# Band gaps of crystals of three elements

The table summarizes the band gaps computed for 9 crystals of three elements, using the revPBE+D3(BJ) method as implemented in SIESTA 5.4.2. The crystal structures were not relaxed in these calculations but taken from a prior relaxation with PBE. The mean atomic mass is not a calculated result but follows directly from the chemical formula.

```
crystal,structure,band gap (eV),mean atomic mass (u)
La2CdS4,I-42d,1.86,74
SnC3O8,P3m1,1.21,24
LiAgO,I4/mmm,1.17,44
La2CdSe4,I-42d,1.18,101
Ge3SnO8,P3m1,1.74,39
MgSnO3,R-3,2.60,38
ZnSiN2,R-3m,2.42,30
In2SbP,P3m1,0.00,96
La2CdTe4,I-42d,0.58,129
```

With 2.60 eV, the band gap of MgSnO3 is the largest in the set. The smallest band gap, 0.00 eV, is calculated for In2SbP. As a general tendency, crystals whose mean atomic mass is higher have a smaller band gap. This tendency is not followed by La2CdS4 and SnC3O8. Although the mean atomic mass of La2CdS4 is higher (74 u against 24 u), its band gap of 1.86 eV is larger than the 1.21 eV of SnC3O8.